Table of density of states near the Fermi level, change in volume per atom and distance to the site's neighbours for point defects in crystals that contain indium

For 11 point defects in crystals that contain indium, we calculated the density of states near the Fermi level, change in volume per atom and distance to the site's neighbours with PBEsol, using the unnamed code, and collect the results in the following table.

```
crystal	crystal structure	defect	DOS within 0.4 eV of the Fermi level (states/eV per atom)	change in volume (%)	mean distance to neighbours (Å)
In3Au4Sn3	P3m1	25% Pt	0.348	-2.7	2.7639
GaIn3Te4	P-1	Si-doped, cell of 32 atoms	0.413	-1.3	2.9125
Sc6In2O	Fm-3m	Si-doped, cell of 36 atoms	1.009	-1.4	3.0473
In2Au	antifluorite	Ag-doped, cell of 24 atoms	0.341	-0.9	2.8531
GaIn3GeTe5	Imm2	Bi-doped, cell of 30 atoms	0.386	0.1	2.9983
CrIn2TeO8	Cmmm	F-doped, cell of 24 atoms	0.203	0.9	2.0218
InAgSe2	R-3m	Hg-doped, cell of 28 atoms	0.385	-0.2	2.8496
InAg3	Cu3Au type	Cd-doped, cell of 32 atoms	0.302	0.7	2.9549
Zr6In2Co	P-62m	Hf-doped, cell of 27 atoms	1.104	-0.1	3.1744
In2Pt	antifluorite	Al-doped, cell of 24 atoms	0.377	1.4	2.8426
Ga6InSb5As2	R3m	5% Se	0.088	-0.1	2.6000
```

Of all entries, Hf-doped Zr6In2Co shows the largest distance to the site's neighbours, at 3.1744 Å, while F-doped CrIn2TeO8 shows the smallest distance to the site's neighbours, at 2.0218 Å. In most cases, a larger distance to the site's neighbours goes together with a higher density of states near the Fermi level. A comparison of Cd-doped InAg3 with Hg-doped InAgSe2 runs against this tendency: Cd-doped InAg3 has a larger distance to the site's neighbours (2.9549 Å against 2.8496 Å), and yet its density of states near the Fermi level, 0.302 states/eV per atom, is lower than the 0.385 states/eV per atom of Hg-doped InAgSe2. The comparison of Ag-doped In2Au with Al-doped In2Pt gives a further counterexample. The distance to the site's neighbours is larger for Ag-doped In2Au (2.8531 Å) than for Al-doped In2Pt (2.8426 Å), while the density of states near the Fermi level is lower for Ag-doped In2Au (0.341 states/eV per atom) than for Al-doped In2Pt (0.377 states/eV per atom).